For 18 crystals that contain bismuth, the formation energy and band gap listed here were calculated with PBE+D3(BJ), using SIESTA. Mean atomic masses are taken from the formula rather than from the calculations.

<table>
<tr><th>crystal</th><th>formation energy (eV/atom)</th><th>band gap (eV)</th><th>mean atomic mass (u)</th></tr>
<tr><td>BiSbI6 (R3)</td><td>-0.86</td><td>2.1</td><td>137</td></tr>
<tr><td>Bi2S2ICl (Pmn2_1)</td><td>-0.90</td><td>1.7</td><td>107</td></tr>
<tr><td>LaBiI2O2 (P4mm)</td><td>-2.09</td><td>1.6</td><td>106</td></tr>
<tr><td>BaBiBrO2 (I4mm)</td><td>-2.03</td><td>1.5</td><td>92</td></tr>
<tr><td>Bi2Se2ICl (Pmn2_1)</td><td>-0.76</td><td>1.3</td><td>123</td></tr>
<tr><td>Cs2AgBiBr6 (Fm-3m)</td><td>-1.45</td><td>1.3</td><td>106</td></tr>
<tr><td>BiSbSe2I2 (P2_1/m)</td><td>-0.57</td><td>1.2</td><td>124</td></tr>
<tr><td>Cs2AgBiI4Br2 (I4/mmm)</td><td>-1.31</td><td>0.9</td><td>125</td></tr>
<tr><td>Rb2Mg2BiSb (P4mm)</td><td>-0.58</td><td>0.8</td><td>92</td></tr>
<tr><td>InBi3Te3Se3 (R3m)</td><td>-0.34</td><td>0.3</td><td>136</td></tr>
<tr><td>ZnBi2Se4 (R-3m)</td><td>-0.43</td><td>0.2</td><td>114</td></tr>
<tr><td>Bi3AsTe3Se3 (R3m)</td><td>-0.27</td><td>0.2</td><td>132</td></tr>
<tr><td>Bi3SbTe3Se3 (R3m)</td><td>-0.31</td><td>0.2</td><td>137</td></tr>
<tr><td>Bi4Sb2Te9 (C2/m)</td><td>-0.20</td><td>0.2</td><td>149</td></tr>
<tr><td>Al2In3Bi2As3 (R3m)</td><td>-0.06</td><td>0.0</td><td>104</td></tr>
<tr><td>Bi2Sb4Te7Se2 (C2/m)</td><td>-0.21</td><td>0.0</td><td>130</td></tr>
<tr><td>BiSbSe3 (R3m)</td><td>-0.36</td><td>0.0</td><td>114</td></tr>
<tr><td>AlInBiAs (R3m)</td><td>-0.06</td><td>0.0</td><td>106</td></tr>
</table>

A higher formation energy is, for the most part, accompanied by a smaller band gap. For Bi4Sb2Te9, the formation energy of -0.20 eV/atom exceeds the -0.36 eV/atom of BiSbSe3, yet its band gap is larger, 0.2 eV against 0.0 eV, contrary to the trend. Averaged over the 6 crystals that contain iodine, the band gap comes to 1.5 eV, while the others average 0.4 eV.